**Comparing transverse speed of sound and elastic constant C33 across crystals that contain carbon**

Below, the table shows the transverse speed of sound and elastic constant C33 of 13 crystals that contain carbon, as we calculate them with PET-MAD-S 1.6+D3(BJ) in UPET.

```
crystal    structure  transverse speed of sound (km/s)  C33 (GPa)
Ca4CBr4       I4/mmm                              2.69         60
GeC             P3m1                              5.03        446
GePbC2         P-4m2                              3.17        201
Si2Ge2SnC       P3m1                              3.39        196
Ca4CI4        I4/mmm                              2.29         63
Al2CS           P3m1                              4.98        196
ZrSiC2           R3m                              3.66        348
Si4PbC5        I-4m2                              5.07        321
TiSi4C5          R3m                              6.34        475
In2CS           P3m1                              2.40        137
Si4GeC5        I-4m2                              6.70        355
VAlC2            R3m                              4.29        274
BaCd2SeC        P3m1                              2.26        106
```

TiSi4C5 has the highest elastic constant C33 in the table (475 GPa), and Ca4CBr4 has the lowest elastic constant C33 (60 GPa). As a rule, the table shows a higher elastic constant C33 for crystals whose transverse speed of sound is higher. Compared with BaCd2SeC, Ca4CBr4 goes against the trend. It has a higher transverse speed of sound, 2.69 km/s instead of 2.26 km/s, and still its elastic constant C33 of 60 GPa is lower than the 106 GPa of BaCd2SeC. If we split the table, the 5 crystals that contain silicon reach a mean elastic constant C33 of 339 GPa, and the rest reach 185 GPa.